The table lists 12 crystals of space group P312 together with their lattice parameter a, density and formation energy. All values were calculated with LDA in SIESTA 5.4.2.

| crystal | a (Å) | density (g/cm³) | formation energy (eV/atom) |
|---|---|---|---|
| InAg5BiO6 | 5.83 | 8.6 | -0.818 |
| InAg5SbO6 | 5.67 | 8.1 | -0.908 |
| InAg5AsO6 | 5.55 | 8.1 | -0.848 |
| V6BiN2 | 5.53 | 7.6 | -0.388 |
| V6SbN2 | 5.46 | 6.6 | -0.514 |
| InAg5PO6 | 5.42 | 8.1 | -1.031 |
| V6AsN2 | 5.23 | 6.4 | -0.776 |
| V6PN2 | 5.11 | 5.9 | -0.968 |
| TaAl10Re | 4.85 | 5.9 | -0.228 |
| TaCrAl10 | 4.84 | 4.7 | -0.143 |
| TaMnAl10 | 4.82 | 4.8 | -0.168 |
| TaAl10Fe | 4.82 | 4.8 | -0.164 |

InAg5BiO6 has the highest density in the table, 8.6 g/cm³. At the other end, TaCrAl10 has the lowest density, 4.7 g/cm³. The lattice parameter a and the density tend to move together. A crystal with a larger lattice parameter a usually has a higher density as well. The tendency does not hold everywhere. Take V6BiN2 and InAg5PO6. The lattice parameter a of V6BiN2 is 5.53 Å and that of InAg5PO6 is 5.42 Å, so V6BiN2 has the larger lattice parameter a. Even so, the density of V6BiN2 is lower than that of InAg5PO6, 7.6 g/cm³ compared with 8.1 g/cm³. Volumes calculated with LDA are usually slightly smaller than measured ones, which makes the densities slightly too high.